Computed density and volume per atom of crystals that contain niobium

For 13 crystals that contain niobium, the table gives the density and volume per atom. These values come from calculations with WC, carried out in SIESTA. The column for mean atomic mass is determined by the formula alone, not by the calculations.

```
crystal	structure	mean atomic mass (u)	density (g/cm³)	volume per atom (Å³)
LiNb2HO6	R3	29	5.0	9.666
Nb2O5	Cmmm	38	4.6	13.845
Sr2ScNbO6	Amm2	41	5.1	13.272
Sr3HfNb2O9	P-3m1	51	6.4	13.292
ZrNb5N6	Cmmm	53	8.2	10.856
NbMoN2	P-3m1	54	8.8	10.281
NbMo7N8	P3m1	55	9.0	10.053
NbCo3	Cu3Au type	67	9.7	11.564
TaNbC2	P4/mmm	74	11.2	11.068
Nb6CoCu	Pm-3	85	8.7	16.134
Ta2NbP3	Ima2	91	8.6	17.638
NbW	CsCl type	138	13.8	16.640
TaNb3Bi4	Pmm2	162	11.8	22.884
```

If we compare the density with the mean atomic mass, we find that the two rise together for the most part. One exception is NbMo7N8 compared with Ta2NbP3. Although the density of NbMo7N8 is higher, at 9.0 g/cm³ against 8.6 g/cm³, its mean atomic mass of 55 u is lower than the 91 u of Ta2NbP3.

One might expect Ta2NbP3 to be denser than NbMo7N8, given its heavier atoms. They occupy more space, however (17.638 Å³ per atom compared with 10.053 Å³), and because density is mean atomic mass over volume per atom, that is enough to make Ta2NbP3 the less dense crystal. No crystal in the table exceeds NbW in density, which reaches 13.8 g/cm³ there, and none falls below Nb2O5, at 4.6 g/cm³.